This table gives maximum atomic spin moment and gap between filled and empty levels for 7 point defects in crystals that contain nitrogen. They were computed in the unnamed plane-wave code at the HSEsol level. Geometries were taken from a prior relaxation with r2SCAN.

| crystal | crystal structure | defect | max. spin moment of an atom (μB) | gap between filled and empty levels (eV) |
|---|---|---|---|---|
| Si5GeN8 | I-4 | 20% In | 0.12 | 0.000 |
| Th2BrN2Cl | P2_1/m | S-doped, cell of 24 atoms | 0.55 | 0.379 |
| BeSiN2 | Pna2_1 | Bi-doped, cell of 64 atoms | 0.20 | 1.351 |
| Si3N4 | P6_3/m | Si vacancy, cell of 41 atoms | 0.68 | 0.707 |
| SiGeSnN4 | P2_1/m | 25% B | 0.40 | 0.670 |
| AlGa7N8 | Cm | Si-doped, cell of 48 atoms | 0.17 | 0.856 |
| Y2ScInN4 | Cm | 25% Ba | 0.43 | 0.494 |

Of all entries, Bi-doped BeSiN2 has the largest gap between filled and empty levels (1.351 eV) and Si5GeN8 with 20% In the smallest (0.000 eV). Here the maximum atomic spin moment shows no consistent relation to the gap between filled and empty levels.